The effective hole mass and formation energy of crystals that contain tin

Using PBEsol in GPAW 26.7.0, we calculated the effective hole mass and formation energy of 9 crystals that contain tin, and the results are collected in the table below.

```
crystal     structure  hole mass (mₑ)  formation energy (eV/atom)
ZrHf2SnO8       I-42m           1.454                      -3.056
Ba3Ti2SnO9       Pmm2           1.127                      -2.888
Ca6SnO8         Fm-3m           1.067                      -2.805
HfTiSiSnO8       Pmmm           2.173                      -2.607
HfSnPb2O6        P4/m           0.525                      -2.014
ZnGe2SnO7          C2           2.388                      -1.629
MgCu2SnS4         I-4           0.256                      -0.637
CsSnAs         P6_3mc           0.251                      -0.389
Si5Sn3          P-43m           0.159                       0.130
```

A higher formation energy tends to go with a smaller effective hole mass in this table. One pair that breaks the pattern is ZnGe2SnO7 and Ba3Ti2SnO9. Although ZnGe2SnO7 has a higher formation energy (-1.629 eV/atom, compared with -2.888 eV/atom for Ba3Ti2SnO9), its effective hole mass is larger (2.388 mₑ, compared with 1.127 mₑ). Averaged over the 6 crystals that contain oxygen, the formation energy is -2.500 eV/atom. For the others, it is -0.299 eV/atom.